For 8 films with (110) faces that contain chlorine we calculated the surface energy and band gap with PBE in VASP, and the results are gathered in the table below.

```json
[
  {"crystal": "Tl2WCl6(110)", "crystal structure": "Fm-3m", "film": "14.2 Å", "surface energy (J/m²)": 0.05, "band gap (eV)": 0.00},
  {"crystal": "CsRbPtCl6(110)", "crystal structure": "F-43m", "film": "14.7 Å", "surface energy (J/m²)": 0.09, "band gap (eV)": 1.89},
  {"crystal": "RbNaICl(110)", "crystal structure": "P4mm", "film": "9.7 Å", "surface energy (J/m²)": 0.10, "band gap (eV)": 3.84},
  {"crystal": "RbKCl2(110)", "crystal structure": "P4/mmm", "film": "9.8 Å", "surface energy (J/m²)": 0.11, "band gap (eV)": 4.73},
  {"crystal": "Cs3K2Cl5(110)", "crystal structure": "P4/mmm", "film": "11.5 Å", "surface energy (J/m²)": 0.13, "band gap (eV)": 4.20},
  {"crystal": "KCl(110)", "crystal structure": "CsCl type", "film": "16.3 Å", "surface energy (J/m²)": 0.18, "band gap (eV)": 4.24},
  {"crystal": "ZnCl2(110)", "crystal structure": "I-42d", "film": "6.2 Å", "surface energy (J/m²)": 0.21, "band gap (eV)": 3.89},
  {"crystal": "LiCl(110)", "crystal structure": "rock salt", "film": "14.6 Å", "surface energy (J/m²)": 0.30, "band gap (eV)": 5.20}
]
```

As a rule of thumb for this table, a higher surface energy goes along with a larger band gap, though not in every case. The tendency does not hold for ZnCl2(110) and RbKCl2(110). Although the surface energy of ZnCl2(110) is higher (0.21 J/m² against 0.11 J/m²), its band gap is smaller than that of RbKCl2(110) (3.89 eV against 4.73 eV). Of all the crystals in the table, LiCl(110) has the largest band gap at 5.20 eV, while Tl2WCl6(110) has the smallest at 0.00 eV.